For 8 crystals of space group P6_3/mcm, we calculated mean nearest-neighbour distance and formation energy with PBEsol as implemented in VASP, and the results are collected below.

```
crystal,mean nearest-neighbour distance (Å),formation energy (eV/atom)
La5Ge3,3.11,-0.6971
La5Sn3,3.27,-0.7042
Nb5As6,2.58,-0.4233
Ta5N6,2.14,-1.3295
La5As3,3.06,-1.1367
Zr5Sn4,2.90,-0.6876
La5Sn3Cl,3.17,-1.0887
Hf5CuSn3,2.78,-0.4532
```

The highest formation energy in the table belongs to Nb5As6 (-0.4233 eV/atom), the lowest to Ta5N6 (-1.3295 eV/atom). Sorting the table by mean nearest-neighbour distance does not bring the formation energy into any clear order.